# Table of density of states near the Fermi level and work function for films that contain aluminium

I used CP2K 2026.2 with optB88-vdW to calculate the density of states near the Fermi level and work function of 10 films that contain aluminium. The table collects the results. Before the calculations, the crystal structures had been relaxed with PBEsol.

| crystal | crystal structure | film | DOS within 0.2 eV of the Fermi level (states/eV per atom) | work function (eV) |
|---|---|---|---|---|
| Zr3Al(0001) | – | 10 Å, Zr at the surface | 1.5 | 4.3 |
| Zr3Nb3Al2(0001) | – | 10 Å, Nb at the surface | 1.1 | 4.5 |
| AlRu3(010) | Immm | 4.3 Å | 1.1 | 4.9 |
| Na3Zr3Al2(0001) | – | 10 Å, Na at the surface | 0.9 | 3.4 |
| Zn2Al3(001) | Immm | 7.1 Å | 0.5 | 4.3 |
| AlInPt2(110) | – | 9 Å, In at the surface | 0.5 | 4.2 |
| AlPt2Si(110) | – | 9 Å, Si at the surface | 0.4 | 5.1 |
| AlPt(110) | – | 9 Å, Al at the surface | 0.4 | 4.9 |
| NbAl12(001) | Im-3 | 7.6 Å | 0.4 | 4.4 |
| Li3Al2(10-11) | R-3m | 11.1 Å | 0.3 | 3.5 |

The density of states near the Fermi level ranges from 0.3 states/eV per atom for Li3Al2(10-11) to 1.5 states/eV per atom for Zr3Al(0001). The density of states near the Fermi level and the work function do not appear to be related in any clear way here. For the crystals that contain zirconium, 3 in all, the density of states near the Fermi level averages 1.2 states/eV per atom, while the others average 0.5 states/eV per atom.